Calculated density and maximum atomic spin moment of crystals of two elements

This report covers 10 crystals of two elements. Their density and maximum atomic spin moment were obtained from revPBE calculations carried out in the unnamed plane-wave code and are given in the following table.

| crystal | density (g/cm³) | max. spin moment of an atom (μB) |
|---|---|---|
| TiSi2 (fluorite) | 3.23 | 0.3 |
| MoO2 (rutile) | 6.01 | 1.2 |
| CoRu (R-3m) | 10.46 | 1.5 |
| CoIr (R-3m) | 15.90 | 1.7 |
| CoRh (R-3m) | 10.38 | 1.8 |
| CoPd (R-3m) | 10.02 | 2.0 |
| CrN (rock salt) | 5.99 | 2.3 |
| Au7Mo (Im-3m) | 16.55 | 2.7 |
| FeIr3 (Cu3Au type) | 18.54 | 2.9 |
| FeAu7 (Im-3m) | 16.68 | 3.1 |

In general, the higher the density, the larger the maximum atomic spin moment, with some exceptions. This does not hold for CoRu and CrN. The density is 10.46 g/cm³ for CoRu and 5.99 g/cm³ for CrN, while the maximum atomic spin moment is 1.5 μB and 2.3 μB, so the maximum atomic spin moment of CoRu is smaller. The highest density in the table belongs to FeIr3 (18.54 g/cm³), the lowest to TiSi2 (3.23 g/cm³).

Volumes obtained with revPBE are usually slightly larger than measured ones, so the densities are slightly too low.